## Table of maximum atomic spin moment and defect formation energy: point defects in crystals that contain arsenic

We calculated the maximum atomic spin moment and defect formation energy of 10 point defects in crystals that contain arsenic with PBEsol in VASP and give the results in the table.

```
crystal    crystal structure                                      defect  max. spin moment of an atom (μB)  defect formation energy (eV)
CdAs2O6                P-31m                As vacancy, cell of 26 atoms                              0.56                         12.01
FeAs2                   Pnnm           Ar interstitial, cell of 25 atoms                              0.60                          8.52
Al3Ga4As7                R3m  Al vacancy (site 1 of 3), cell of 41 atoms                              0.13                          3.79
Al4AsP3                  R3m           Al interstitial, cell of 49 atoms                              0.06                          3.53
AlAs                    Pa-3                As vacancy, cell of 31 atoms                              0.04                          2.26
MgCd2AsP                P3m1                Mg vacancy, cell of 29 atoms                              0.00                          2.08
CeAs               rock salt                Ce vacancy, cell of 31 atoms                              0.49                          1.88
K2GeAs2                 Ibam                As vacancy, cell of 29 atoms                              0.11                          1.41
Eu2Ag2AsP              P-6m2          P-on-As antisite, cell of 24 atoms                              6.58                         -0.08
KMnAs                 P4/nmm            O interstitial, cell of 25 atoms                              3.44                         -0.74
```

Of the crystals in the table, the P-on-As antisite in Eu2Ag2AsP has the largest maximum atomic spin moment, 6.58 μB, and the Mg vacancy in MgCd2AsP the smallest, 0.00 μB. Knowing the maximum atomic spin moment of a crystal in this set says little about its defect formation energy. The defects are neutral, and their energies are for atoms exchanged with the pure elements.